## Density of states near the Fermi level, surface energy and mean nearest-neighbour distance of films with (0001) faces

Collected here are 10 films with (0001) faces together with their density of states near the Fermi level, surface energy and mean nearest-neighbour distance, as calculated in VASP 6.6.1 with PBE.

| crystal | crystal structure | film | DOS within 0.2 eV of the Fermi level (states/eV per atom) | surface energy (J/m²) | mean nearest-neighbour distance (Å) |
|---|---|---|---|---|---|
| Cs(0001) | hcp | 13.2 Å | 1.241 | 0.1 | 5.4548 |
| Tl(0001) | hcp | 5.6 Å | 0.947 | 0.3 | 3.5729 |
| CrW4(0001) | R-3m | 9.0 Å | 0.939 | 3.7 | 2.5655 |
| Re(0001) | P6_3/mmc | 4.5 Å | 0.929 | 2.6 | 2.5889 |
| Rh3W(0001) | P6_3/mmc | 6.6 Å | 1.427 | 2.4 | 2.6360 |
| Ti(0001) | hcp | 13.9 Å | 1.523 | 2.0 | 2.7795 |
| In(0001) | P6_3/mmc | 5.5 Å | 0.731 | 0.3 | 3.3833 |
| Ag(0001) | hcp | 14.4 Å | 0.304 | 0.7 | 2.9227 |
| Cu(0001) | hcp | 19.1 Å | 0.344 | 1.2 | 2.5589 |
| NbC(0001) | P6_3/mmc | 4.4 Å | 0.487 | 1.9 | 2.1492 |

Among these crystals, Cs(0001) has the lowest surface energy, 0.1 J/m², and CrW4(0001) the highest, 3.7 J/m². On the whole, the mean nearest-neighbour distance is smaller where the surface energy is higher, although the rule is not strict. Re(0001) and NbC(0001) provide a counterexample. The surface energy of Re(0001) is higher (2.6 J/m² against 1.9 J/m²), but the mean nearest-neighbour distance of Re(0001) is larger (2.5889 Å against 2.1492 Å). Rh3W(0001) and Cu(0001) likewise break the trend: Rh3W(0001) has the higher surface energy (2.4 J/m² against 1.2 J/m²), yet its mean nearest-neighbour distance of 2.6360 Å is larger than the 2.5589 Å found for Cu(0001).